### Table of effective hole mass and minimum direct gap for crystals of three elements

For 18 crystals of three elements, the table gives effective hole mass and minimum direct gap as calculated with TPSS in Quantum ESPRESSO 7.5. The structures were relaxed beforehand with r2SCAN.

| crystal | hole mass (mₑ) | minimum direct gap (eV) |
|---|---|---|
| ZnHgS2 (P6_3mc) | 0.225 | 0.6 |
| TiSiC2 (P3m1) | 0.378 | 1.1 |
| Al2BP3 (P3m1) | 0.422 | 1.2 |
| BaMoS4 (I4_1/a) | 1.271 | 1.3 |
| NaAgBr2 (P3m1) | 1.092 | 1.9 |
| HfTi3O8 (Pmmm) | 2.264 | 2.1 |
| HfSiS4 (I4_1/amd) | 0.977 | 2.1 |
| KICl2 (R-3m) | 1.369 | 2.6 |
| RbICl2 (R-3m) | 1.382 | 2.6 |
| CsICl2 (R-3m) | 1.521 | 2.6 |
| Na2AgI3 (P-3m1) | 0.938 | 2.7 |
| NaCaBr3 (cubic perovskite) | 1.433 | 3.8 |
| Ca4IBr7 (Cm) | 1.637 | 4.3 |
| LaTaO4 (P2/c) | 1.906 | 4.4 |
| YTaO4 (P2/c) | 1.925 | 4.6 |
| Al2BN3 (P3m1) | 0.812 | 4.7 |
| HfSiO4 (I4_1/amd) | 2.342 | 6.1 |
| ZnBe2F6 (C222) | 3.673 | 6.6 |

ZnBe2F6 has the largest minimum direct gap, 6.6 eV, and ZnHgS2 the smallest, 0.6 eV. As a rule, where the effective hole mass is larger, the minimum direct gap is larger too. HfTi3O8 and Al2BN3 run against this: HfTi3O8 has the larger effective hole mass (2.264 mₑ against 0.812 mₑ), yet its minimum direct gap is smaller (2.1 eV against 4.7 eV). The mean minimum direct gap is 1.3 eV among the 3 crystals that contain sulfur and 3.4 eV among the rest.